**Computed band gaps of crystals with the zinc-blende structure that contain selenium**

The following 6 crystals with the zinc-blende structure that contain selenium were calculated with LDA (VWN) in FLEUR, and the table reports their band gaps. Before these calculations, all structures were relaxed with PBEsol. Unlike the other columns, the mean atomic mass is obtained from the formula rather than from the calculations.

```
crystal  mean atomic mass (u)  band gap (eV)
HgSe                    139.8            0.0
AgSe                     93.4            0.0
ZnSe                     72.2            1.1
CuSe                     71.3            0.0
MgSe                     51.6            2.4
BeSe                     44.0            2.5
```

Although their mean atomic masses are almost equal, at 72.2 u and 71.3 u, ZnSe and CuSe differ markedly in band gap: 1.1 eV against 0.0 eV. In general, the band gap falls as the mean atomic mass rises, though not in every case. The trend does not hold for ZnSe and CuSe. Although the mean atomic mass of ZnSe is higher (72.2 u compared with 71.3 u), its band gap of 1.1 eV is larger than the 0.0 eV of CuSe.

Calculations with LDA (VWN) usually underestimate band gaps relative to measurement.